Silver-doped crystals compared by change in volume per atom, density of states near the Fermi level and distance to the site's neighbours

The table lists 9 silver-doped crystals with their change in volume per atom, density of states near the Fermi level and distance to the site's neighbours. All values come from PBEsol calculations run in Quantum ESPRESSO 7.5.

| crystal | crystal structure | defect | change in volume (%) | DOS within 0.4 eV of the Fermi level (states/eV per atom) | mean distance to neighbours (Å) |
|---|---|---|---|---|---|
| BaLaCuBO5 | P4bm | Ag-doped, cell of 36 atoms | 2.3 | 0.09 | 2.095 |
| Al2Cu | antifluorite | Ag-doped, cell of 24 atoms | 2.1 | 0.27 | 2.584 |
| Ni3Si | Cu3Au type | Ag-doped, cell of 32 atoms | 2.1 | 0.49 | 2.535 |
| AlCu | P4/mmm | Ag-doped, +1.5% biaxial strain in the (001) plane, cell of 32 atoms | 2.0 | 0.31 | 2.795 |
| V | bcc | Ag-doped, cell of 54 atoms | 0.7 | 1.49 | 2.682 |
| Ta2W2Mo | R3m | Ag-doped, cell of 35 atoms | 0.4 | 0.58 | 2.786 |
| OsMo3 | Pm-3n | Ag-doped, cell of 32 atoms | 0.4 | 0.96 | 2.804 |
| W | bcc | Ag-doped, cell of 32 atoms | 0.2 | 0.48 | 2.775 |
| Li | bcc | Ag-doped, cell of 54 atoms | -1.9 | 0.48 | 2.801 |

The distance to the site's neighbours and the change in volume per atom tend to go opposite ways. A larger distance to the site's neighbours usually comes with a smaller change in volume per atom. There can be exceptions. Compare Ag-doped AlCu with Ag-doped W. The distance to the site's neighbours is 2.795 Å for Ag-doped AlCu and 2.775 Å for Ag-doped W. The change in volume per atom is 2.0 % for Ag-doped AlCu and 0.2 % for Ag-doped W. So here the trend breaks, since the change in volume per atom of Ag-doped AlCu is larger. Ag-doped AlCu and Ag-doped W almost match in distance to the site's neighbours: 2.795 Å against 2.775 Å. In change in volume per atom they differ clearly: 2.0 % against 0.2 %. Take the 3 crystals that contain copper as one group. Their change in volume per atom averages 2.1 %. Everything else averages 0.3 %. Ag-doped BaLaCuBO5 has the largest change in volume per atom here, 2.3 %. Ag-doped Li has the smallest, -1.9 %.